Table of crystals of space group P4/nmm that contain antimony with their lattice parameter c and elastic constant C12

Calculations with PBE, run in VASP 6.6.1, provide the lattice parameter c and elastic constant C12 of the 6 crystals of space group P4/nmm that contain antimony in the table below.

| crystal | c (Å) | C12 (GPa) |
|---|---|---|
| NaMgSb | 7.705 | 6 |
| KMgSb | 8.342 | 7 |
| MgAgSb | 6.895 | 27 |
| BaZnSbF | 9.839 | 28 |
| ZnHgSb | 10.546 | 35 |
| LaZnSbO | 9.640 | 39 |

- The lowest elastic constant C12 belongs to NaMgSb (6 GPa), the highest elastic constant C12 to LaZnSbO (39 GPa).
- In most cases, a crystal with a higher elastic constant C12 also shows a larger lattice parameter c.
- The tendency does not hold for MgAgSb and NaMgSb. Although MgAgSb has a higher elastic constant C12 (27 GPa against 6 GPa), its lattice parameter c is smaller than that of NaMgSb (6.895 Å against 7.705 Å).
- Crystals that contain zinc, 3 in this table, reach a mean elastic constant C12 of 34 GPa, while the others average 13 GPa.